## Electron–phonon coupling constant, density of states near the Fermi level, phonon-limited resistivity at 300 K and volume per atom of crystals of space group P6_3/mmc

Below are calculated values of the electron–phonon coupling constant, density of states near the Fermi level, phonon-limited resistivity at 300 K and volume per atom for 16 crystals of space group P6_3/mmc, obtained with r2SCAN in the unnamed code.

| crystal | electron–phonon coupling λ | DOS within 0.2 eV of the Fermi level (states/eV per atom) | resistivity from phonons at 300 K (μΩ cm) | volume per atom (Å³) |
|---|---|---|---|---|
| OsB2 | 0.66 | 0.313 | 47.80 | 9.0 |
| Ti2AlN | 0.28 | 0.451 | 18.19 | 13.1 |
| Ti2GeC | 0.36 | 0.395 | 18.69 | 13.3 |
| Rh | 0.45 | 1.435 | 7.97 | 13.7 |
| Ru3W | 0.89 | 1.026 | 28.45 | 14.0 |
| Ti2InN | 0.44 | 0.542 | 34.03 | 14.3 |
| Hf2AlN | 0.33 | 0.332 | 18.58 | 15.6 |
| ZrInNi2 | 0.34 | 0.613 | 20.20 | 15.9 |
| Ti2Ga | 0.68 | 1.068 | 62.02 | 16.0 |
| Hf2GaC | 0.29 | 0.268 | 18.97 | 16.2 |
| Zr2AlN | 0.39 | 0.367 | 24.77 | 16.4 |
| Ag3Au | 0.17 | 0.274 | 2.96 | 17.4 |
| Au | 0.23 | 0.277 | 3.21 | 17.6 |
| Hf2InC | 0.17 | 0.230 | 12.38 | 17.6 |
| Zr2S | 0.30 | 0.386 | 50.81 | 20.4 |
| SrPtAs | 0.85 | 0.578 | 50.63 | 23.7 |

The density of states near the Fermi level and the electron–phonon coupling constant broadly rise together: a higher density of states near the Fermi level usually comes with a larger electron–phonon coupling constant. Ti2AlN and OsB2 go against this tendency: with a density of states near the Fermi level of 0.451 states/eV per atom, Ti2AlN exceeds OsB2 (0.313 states/eV per atom) in this respect, yet its electron–phonon coupling constant, 0.28, is smaller than that of OsB2, 0.66. For the 3 crystals that contain hafnium, the mean density of states near the Fermi level comes to 0.277 states/eV per atom, and for the rest it comes to 0.594 states/eV per atom.